Crystals of space group P2_1/c: computed band gaps

For 13 crystals of space group P2_1/c, the band gaps were obtained from HSE06@PBE calculations carried out in GPAW, and the results are compiled below. The crystal structures had been relaxed beforehand with r2SCAN. The mean atomic mass column is determined by the formula of each crystal, not by the calculations.

| crystal | band gap (eV) | mean atomic mass (u) |
|---|---|---|
| LiCO2 | 5.1 | 12.74 |
| SiGeO4 | 5.1 | 27.45 |
| NbAlO4 | 3.5 | 30.65 |
| K2SnCl6 | 4.2 | 45.51 |
| ZrSnO4 | 4.4 | 45.66 |
| Sr2TaInO6 | 6.0 | 56.70 |
| HfSnO4 | 4.4 | 60.20 |
| SrSnS2 | 1.8 | 67.61 |
| SrBiO3 | 1.1 | 68.92 |
| KSb | 1.1 | 80.43 |
| InAgBr4 | 1.5 | 90.38 |
| HfSe2 | 1.4 | 112.14 |
| AuTeI | 1.6 | 150.49 |

The mean band gap is 4.2 eV for the 7 members that contain oxygen and 1.9 eV for the remainder of the set. A broad inverse correlation between band gap and mean atomic mass is observed, with a larger band gap mostly going together with a lower mean atomic mass.

One counterexample is found in AuTeI, whose band gap is larger than that of SrBiO3 (1.6 eV against 1.1 eV) while its mean atomic mass is higher (150.49 u against 68.92 u). Another deviation is observed for Sr2TaInO6 relative to NbAlO4. The band gap of Sr2TaInO6 is larger, at 6.0 eV compared with 3.5 eV, whereas its mean atomic mass is higher, at 56.70 u compared with 30.65 u.